Gap between filled and empty levels and maximum atomic spin moment of point defects in crystals that contain oxygen

For 9 point defects in crystals that contain oxygen, the gap between filled and empty levels and maximum atomic spin moment were calculated with HSE06@PBE using GPAW. The results are collected in the following table. The underlying structures are those obtained from an earlier relaxation with r2SCAN.

```
crystal	crystal structure	defect	gap between filled and empty levels (eV)	max. spin moment of an atom (μB)
Si2GeSnO8	Pm	12.5% N	2.78	0.297
NaNO2	Imm2	O vacancy, cell of 31 atoms	2.46	0.477
AlInO3	R-3	N-doped, cell of 40 atoms	2.40	0.265
Rb2MoO4	C2/m	Cl-doped, cell of 28 atoms	2.29	0.629
YTaO4	P2/c	Y-on-Ta antisite, cell of 24 atoms	1.75	0.325
Li2GeO3	Cmc2_1	F-doped, cell of 36 atoms	1.59	0.209
SiGeN2O	Cm	Sb-doped, cell of 35 atoms	1.48	0.182
Al4CdO7	C2/c	12.5% Hg	1.19	0.178
Si3GeO8	C2	B-doped, cell of 24 atoms	1.08	0.159
```

The maximum atomic spin moment ranges from 0.159 μB for B-doped Si3GeO8 to 0.629 μB for Cl-doped Rb2MoO4. The maximum atomic spin moment and the gap between filled and empty levels show a broad tendency to go together. Crystals with a larger maximum atomic spin moment mostly also have a larger gap between filled and empty levels. Against this tendency, Cl-doped Rb2MoO4 has a larger maximum atomic spin moment than Si2GeSnO8 with 12.5% N (0.629 μB and 0.297 μB) but a smaller gap between filled and empty levels (2.29 eV and 2.78 eV). Averaged over the 4 crystals that contain germanium, the maximum atomic spin moment is 0.212 μB. The average for the other crystals is 0.375 μB.